Each row of the table belongs to one of 19 point defects in crystals that contain indium and shows its maximum shift of a host atom, defect formation energy and gap between filled and empty levels, as the unnamed code calculates them with r2SCAN+rVV10.

```
crystal      crystal structure                                              defect  max. shift of a host atom (Å)  defect formation energy (eV)  gap between filled and empty levels (eV)
Sc3Ga2InN6                  Cm   Sc-on-Ga antisite (site 1 of 2), cell of 24 atoms                           0.08                         -4.01                                      1.56
GaIn3Se4                  P3m1   Ga-on-In antisite (site 3 of 3), cell of 32 atoms                           0.18                          0.02                                      0.80
GaInS3                     R3c                 Ga-on-In antisite, cell of 40 atoms                           0.14                          0.33                                      0.83
Al2In3As5                  R3m   In-on-Al antisite (site 1 of 2), cell of 40 atoms                           0.15                          0.37                                      0.75
Ga2In2TeSe3                R3m   Te-on-Se antisite (site 3 of 3), cell of 32 atoms                           0.07                          0.38                                      0.44
Al3InP4                  I-42m   In-on-Al antisite (site 1 of 2), cell of 32 atoms                           0.14                          0.83                                      1.92
InN                  rock salt                    F interstitial, cell of 33 atoms                           1.72                          1.77                                      0.00
ScAlGaInO6                  R3                 Al-on-Sc antisite, cell of 40 atoms                           0.18                          1.81                                      3.77
AlInP2                   P-4m2                   Cu interstitial, cell of 33 atoms                           0.09                          2.06                                      0.00
AlIn3N4                  P-43m                         N vacancy, cell of 31 atoms                           0.33                          2.43                                      0.00
GaInTeSe                     –                 Se vacancy, sheet, cell of 35 atoms                           0.18                          3.57                                      0.49
Ga3In2N5                   R3m           N vacancy (site 5 of 5), cell of 29 atoms                           0.14                          3.76                                      0.00
Y3Sc4InN8                 Pmmm  N vacancy (next to 4 Sc and 2 Y), cell of 31 atoms                           0.12                          4.03                                      0.00
ScInSiGeO7                  P1                   Ge interstitial, cell of 34 atoms                           1.42                          4.07                                      2.50
In2O3                     Pbcn           O vacancy (site 1 of 2), cell of 39 atoms                           0.19                          4.38                                      1.28
AlIn3P3N                  Amm2          In vacancy (next to 1 N), cell of 31 atoms                           0.72                          4.45                                      0.00
YScInN3                   P3m1   In-on-Sc antisite (site 1 of 2), cell of 36 atoms                           0.08                          4.48                                      1.54
Sc2InN3                  P-3m1   In-on-Sc antisite (site 3 of 3), cell of 48 atoms                           0.05                          4.57                                      1.14
ScInO3                     R32                        In vacancy, cell of 39 atoms                           0.25                          9.19                                      0.42
```

- Of all entries, the In vacancy in ScInO3 has the highest defect formation energy, at 9.19 eV, and the Sc-on-Ga antisite in Sc3Ga2InN6 the lowest defect formation energy, at -4.01 eV.
- In this table, the defect formation energy and the maximum shift of a host atom show no clear relation.
- Although the defect formation energy of the N vacancy in Y3Sc4InN8 (4.03 eV) almost equals that of the Ge interstitial in ScInSiGeO7 (4.07 eV), their maximum shifts of a host atom differ clearly: 0.12 Å against 1.42 Å.

All defects here carry no charge, and their energies assume that atoms are exchanged with the pure elements.